We ran r2SCAN in VASP 6.6.1 on 12 crystals that contain platinum. What came out is the net spin moments per atom you see in the table. One thing to know: the crystal structures came from an earlier relaxation with PBE. The mean atomic mass is just the formula, worked out. No calculation needed.

```
crystal,structure,net moment per atom (μB),mean atomic mass (u)
DyLuPt2Bi2,P-4m2,0.8,190.93
Au6Pt6WMo3,I4mm,0.7,176.50
Cu3Pt2Ir,P3m1,0.2,128.84
NiPt,P4/nmm,0.5,126.89
Co2Ni2PdPt3,Pmm2,0.9,115.86
Ni2Pt,P2_1/m,0.7,104.16
FeCoNiPt,R3m,1.5,92.14
Fe2CoPt,R3m,2.0,91.43
Co4NiCu5Pt2,Pmm2,0.7,83.53
MnCo9PtRu,P3m1,1.9,73.46
Fe12Pt2SiGe,I4/mmm,2.0,72.56
MnFeCo9Pt,P3m1,2.0,69.69
```

The net spin moment per atom and the mean atomic mass mostly pull in opposite directions. The crystals with the larger net spin moment per atom tend to have the lower mean atomic mass. But look at DyLuPt2Bi2 and NiPt. DyLuPt2Bi2 has the larger net spin moment per atom, 0.8 μB against 0.5 μB. Yet its mean atomic mass is higher: 190.93 u against 126.89 u.